Calculated bulk modulus, mean nearest-neighbour distance and elastic constant C33 for crystals of four elements

Below are the bulk modulus, mean nearest-neighbour distance and elastic constant C33 of 10 crystals of four elements. All values were calculated with PET-OMat-S using UPET.

\begin{tabular}{lrrr}
\hline
crystal & bulk modulus (GPa) & mean nearest-neighbour distance (Å) & C33 (GPa) \\
\hline
AlRhRuW (P4mm) & 238 & 2.616 & 324.2 \\
Sc4Al2InN7 (R3m) & 198 & 2.193 & 419.7 \\
V2GaNiN (P4/mmm) & 189 & 2.103 & 266.5 \\
Sr3HfMn2O9 (P4/mmm) & 135 & 2.114 & 294.1 \\
MnFe2Ni8Pt (P4mm) & 126 & 2.507 & 207.0 \\
Mn2NiAuBi2 (R3m) & 75 & 2.664 & 112.1 \\
MnPdBiSb (P3m1) & 68 & 2.748 & 107.5 \\
GaIn6SbAs6 (R3m) & 48 & 2.654 & 93.8 \\
Zn5Hg2Te6S (R3m) & 40 & 2.652 & 81.6 \\
Mg3HgTe3Se (R3m) & 36 & 2.767 & 59.5 \\
\hline
\end{tabular}

As a rule, a higher elastic constant C33 goes with a higher bulk modulus in this table, though not in every case. One exception is Sc4Al2InN7: its elastic constant C33 is higher than that of AlRhRuW (419.7 GPa against 324.2 GPa), yet its bulk modulus is lower (198 GPa against 238 GPa). With 238 GPa, AlRhRuW has the highest bulk modulus listed, while Mg3HgTe3Se has the lowest at 36 GPa.